## Crystals with the cubic perovskite structure, calculated lattice parameter a and longitudinal speed of sound

For 7 crystals with the cubic perovskite structure we have calculated the lattice parameter a and longitudinal speed of sound with r2SCAN, and the runs were done in VASP. The results are tabulated below.

| crystal | a (Å) | longitudinal speed of sound (km/s) |
|---|---|---|
| CsGeBr3 | 5.53 | 3.245 |
| CaMoO3 | 3.93 | 7.744 |
| BaRuO3 | 4.03 | 6.415 |
| CsGeI3 | 5.93 | 2.838 |
| CsHgCl3 | 5.33 | 3.279 |
| CsSnCl3 | 5.57 | 3.449 |
| CsPbI3 | 6.35 | 2.414 |

Longitudinal speed of sound runs from 2.414 km/s for CsPbI3 up to 7.744 km/s for CaMoO3. By and large, the lattice parameter a falls as the longitudinal speed of sound rises. Crystals whose longitudinal speed of sound is higher tend to have a lattice parameter a that is smaller. Compare CsSnCl3 and CsGeBr3. Although CsSnCl3 has the higher longitudinal speed of sound (3.449 km/s, with 3.245 km/s for CsGeBr3), its lattice parameter a is larger, at 5.57 Å against 5.53 Å.